For 8 sheets that contain sulfur, we calculated the minimum direct gap, electron affinity and ionisation energy with LAK, using VASP. The results are collected in the table below. The geometries used throughout were relaxed beforehand with PBE+D3(BJ), a different method from the one used for the properties.

```
crystal          form  minimum direct gap (eV)  electron affinity (eV)  ionisation energy (eV)
WS2      single layer                    2.137                    3.75                   5.888
MoS2     single layer                    1.947                    4.22                   6.165
WMoS4        3 layers                    1.774                    4.26                   5.424
InS          2 layers                    2.120                    4.35                   6.467
HfS3         2 layers                    1.760                    4.69                   6.353
PtS2         3 layers                    1.440                    4.81                   5.729
SnS2         4 layers                    2.380                    5.00                   7.078
HfS2         3 layers                    2.504                    5.10                   6.801
```

The minimum direct gap and the ionisation energy largely go together in this set: a larger minimum direct gap usually comes with a higher ionisation energy. One departure concerns WS2 and HfS3. With 2.137 eV, WS2 has a larger minimum direct gap than HfS3 with 1.760 eV, but its ionisation energy is lower: 5.888 eV compared with 6.353 eV. Looking at the minimum direct gap, the largest value belongs to HfS2 (2.504 eV) and the smallest to PtS2 (1.440 eV).